### Single layers: ionisation energy and band gap

Listed here are 10 single layers with their ionisation energy and band gap, calculated at the PBEsol level using PySCF 2.15.1.

```json
[
  {"crystal": "NiCl2", "ionisation energy (eV)": 6.5, "band gap (eV)": 1.111},
  {"crystal": "HfS2", "ionisation energy (eV)": 6.5, "band gap (eV)": 1.175},
  {"crystal": "Bi2S3", "ionisation energy (eV)": 6.4, "band gap (eV)": 1.021},
  {"crystal": "BN", "ionisation energy (eV)": 6.0, "band gap (eV)": 4.620},
  {"crystal": "Hf4Se3S5", "ionisation energy (eV)": 6.0, "band gap (eV)": 0.651},
  {"crystal": "Hf2Se3S", "ionisation energy (eV)": 5.7, "band gap (eV)": 0.508},
  {"crystal": "Sb2O3", "ionisation energy (eV)": 5.5, "band gap (eV)": 3.424},
  {"crystal": "Al3BN4", "ionisation energy (eV)": 5.4, "band gap (eV)": 3.164},
  {"crystal": "AlN", "ionisation energy (eV)": 5.3, "band gap (eV)": 3.303},
  {"crystal": "MnBiSbTe4", "ionisation energy (eV)": 4.5, "band gap (eV)": 0.474}
]
```

I find no clear connection between the band gap and the ionisation energy of these crystals.